### Crystals of space group I-42d compared by volume per atom and lattice parameter c

For each of 12 crystals of space group I-42d the table gives volume per atom and lattice parameter c from MS-B86bl calculations run in VASP.

```json
[
  {"crystal": "MgSiAs2", "volume per atom (Å³)": 23.927, "c (Å)": 10.7727},
  {"crystal": "GaCuS2", "volume per atom (Å³)": 18.943, "c (Å)": 10.5467},
  {"crystal": "CaSiAs2", "volume per atom (Å³)": 24.856, "c (Å)": 8.3859},
  {"crystal": "ZnSiAs2", "volume per atom (Å³)": 21.787, "c (Å)": 10.9926},
  {"crystal": "GaCuSe2", "volume per atom (Å³)": 22.223, "c (Å)": 11.1811},
  {"crystal": "LiAlTe2", "volume per atom (Å³)": 31.095, "c (Å)": 11.9131},
  {"crystal": "LiAlS2", "volume per atom (Å³)": 20.360, "c (Å)": 10.2538},
  {"crystal": "LiAlO2", "volume per atom (Å³)": 10.387, "c (Å)": 8.3666},
  {"crystal": "ZnSiP2", "volume per atom (Å³)": 19.135, "c (Å)": 10.5198},
  {"crystal": "MgGeP2", "volume per atom (Å³)": 22.400, "c (Å)": 10.7052},
  {"crystal": "SiPbAs2", "volume per atom (Å³)": 25.251, "c (Å)": 8.3628},
  {"crystal": "GePbP2", "volume per atom (Å³)": 24.132, "c (Å)": 8.3944}
]
```

A plot of lattice parameter c against volume per atom for these crystals would show scatter rather than a trend. Close in volume per atom (23.927 Å³, 24.132 Å³), MgSiAs2 and GePbP2 are clearly apart in lattice parameter c (10.7727 Å, 8.3944 Å). The volume per atom ranges from 10.387 Å³ for LiAlO2 to 31.095 Å³ for LiAlTe2.